Computed density of states near the Fermi level, work function and maximum atomic spin moment for films that contain iron

Here are the density of states near the Fermi level, work function and maximum atomic spin moment I calculated for 7 films that contain iron, using vdW-DF-C09 as implemented in SIESTA. The crystal structures themselves had been relaxed beforehand with PBE.

```
crystal	crystal structure	film	DOS within 0.2 eV of the Fermi level (states/eV per atom)	work function (eV)	max. spin moment of an atom (μB)
Fe2Co5(0001)	–	14 Å, Fe at the surface	1.107	4.88	2.55
LiFeAs(100)	P4/nmm	5.7 Å	0.769	3.90	1.87
Fe2Co2Ni(001)	C2/m	16.4 Å	1.074	3.96	3.02
FeHSe2(010)	Pnnm	5.9 Å	0.926	4.88	2.41
MnFeNi4Si2(110)	–	8 Å, Fe at the surface	0.852	4.69	3.12
FeNi(11-20)	WC type	8.8 Å	1.027	4.08	3.11
FeNi3(111)	Cu3Au type	6.1 Å	0.959	5.05	2.95
```

The maximum atomic spin moment ranges from 1.87 μB for LiFeAs(100) up to 3.12 μB for MnFeNi4Si2(110). As far as this table goes, the maximum atomic spin moment shows no clear dependence on the density of states near the Fermi level.